Listed below are 7 films that contain cadmium with their electron affinity and minimum direct gap. These are calculated values, obtained with PBE+D3 in SIESTA. The calculations used crystal structures that had previously been relaxed with PBE.

```
crystal           crystal structure   film  electron affinity (eV)  minimum direct gap (eV)
AlInCdO4(11-20)                 R3m  6.7 Å                   4.767                     1.28
Cd3TeSeS(010)                  Imm2  8.8 Å                   4.097                     1.33
Zn2Cd3TeSe4(010)                 Cm  8.6 Å                   3.903                     1.67
Zn4CdSe4S(100)                 Imm2  6.1 Å                   3.720                     2.10
ZnCd2Te3(100)                 I-4m2  4.6 Å                   3.159                     2.20
Mg4CdO5(010)                   Immm  4.4 Å                   2.784                     2.21
ZnCdHgS3(010)                    Cm  4.1 Å                   3.524                     2.24
```

There is a general tendency for the electron affinity to be smaller where the minimum direct gap is larger. For ZnCdHgS3(010) and ZnCd2Te3(100) the tendency is reversed. The minimum direct gap is 2.24 eV for ZnCdHgS3(010) and 2.20 eV for ZnCd2Te3(100), while the electron affinity is 3.524 eV and 3.159 eV, so that the electron affinity of ZnCdHgS3(010) is larger despite its larger minimum direct gap.

The largest minimum direct gap belongs to ZnCdHgS3(010) (2.24 eV), and the smallest minimum direct gap to AlInCdO4(11-20) (1.28 eV). Averaged over the 4 crystals that contain zinc, the minimum direct gap is 2.05 eV. For the remaining crystals it is 1.61 eV.